## Calculated work function and mean nearest-neighbour distance of films with (010) faces that contain nitrogen

Below are 8 films with (010) faces that contain nitrogen with their work function and mean nearest-neighbour distance. The values come from PBEsol calculations in VASP.

```
crystal,crystal structure,film,work function (eV),mean nearest-neighbour distance (Å)
Zr2HfCN2(010),Imm2,6.9 Å,2.64,2.2237
ZrHfN2(010),Pmmn,4.5 Å,2.83,2.1821
MgAgN(010),Pnma,7.1 Å,4.32,2.1735
HfTiN(010),Cmmm,14.9 Å,3.61,2.1142
ZrTiNbN3(010),Imm2,6.6 Å,2.72,2.1073
ScTi2N3(010),Immm,6.4 Å,2.75,2.0790
BaN2(010),C2/c,8.7 Å,1.83,1.6908
Na3N2O4(010),–,"8 Å, N at the surface",4.16,1.6113
```

The work function and the mean nearest-neighbour distance appear unrelated for these crystals. At 2.2237 Å, the mean nearest-neighbour distance of Zr2HfCN2(010) is the largest in the table. That of Na3N2O4(010), 1.6113 Å, is the smallest.